The following 6 crystals of space group P3m1 were calculated with PET-MAD-S 1.6 in UPET, and the table gives their transverse speed of sound and isotopically pure lattice thermal conductivity at 300 K.

```
crystal     transverse speed of sound (km/s)  lattice thermal conductivity at 300 K, single isotopes (W/(m K))
ScAl5N6                                5.196                                                             97.20
GaInN2                                 3.354                                                             83.43
ScGaN2                                 3.654                                                             50.37
ZnBeS2                                 3.661                                                             31.33
Al2GaSbAs2                             2.828                                                             26.86
Cd6SeS5                                1.742                                                              5.77
```

Crystals with a higher transverse speed of sound tend to have a higher isotopically pure lattice thermal conductivity at 300 K as well, though not in every case. The tendency does not hold for ZnBeS2 compared with GaInN2. With a higher transverse speed of sound (3.661 km/s, against 3.354 km/s for GaInN2), ZnBeS2 has a lower isotopically pure lattice thermal conductivity at 300 K, 31.33 W/(m K) against 83.43 W/(m K). In this table the isotopically pure lattice thermal conductivity at 300 K is highest for ScAl5N6 and lowest for Cd6SeS5, with values of 97.20 W/(m K) and 5.77 W/(m K). The mean isotopically pure lattice thermal conductivity at 300 K is 77.00 W/(m K) over the 3 crystals that contain nitrogen and 21.32 W/(m K) over all other entries.